### Computed mean nearest-neighbour distance, Young's modulus, Debye temperature and elastic constant C44 for crystals that contain barium

For this sheet I ran PBE calculations in VASP on 8 crystals that contain barium. The table gives the resulting mean nearest-neighbour distance, Young's modulus, Debye temperature and elastic constant C44.

```
crystal             mean nearest-neighbour distance (Å)  Young's modulus (GPa)  elastic Debye temperature (K)  C44 (GPa)
BaBe3O4 (P-62c)                                   1.744                  191.4                          625.8       55.9
Ba2ScTaO6 (P4/mmm)                                2.190                  228.6                          496.9       85.0
Ba2GdSbO6 (Fm-3m)                                 2.247                  183.3                          430.5       62.6
Ba2SnO4 (I4/mmm)                                  2.263                  130.4                          365.8       43.0
BaZn2B2 (I4/mmm)                                  2.430                   82.1                          308.1       43.6
BaSr3F8 (Pm-3m)                                   2.567                   75.9                          332.0       26.5
BaCd2TeC (P3m1)                                   2.637                   56.3                          207.5       26.7
BaTe (rock salt)                                  3.532                   41.7                          171.1       11.3
```

I find the largest mean nearest-neighbour distance for BaTe (3.532 Å) and the smallest for BaBe3O4 (1.744 Å). Crystals with a larger mean nearest-neighbour distance mostly have a lower Debye temperature. The tendency does not hold for BaSr3F8 and BaZn2B2: although the mean nearest-neighbour distance of BaSr3F8 (2.567 Å) is larger than that of BaZn2B2 (2.430 Å), the Debye temperature of BaSr3F8 (332.0 K) is higher than that of BaZn2B2 (308.1 K).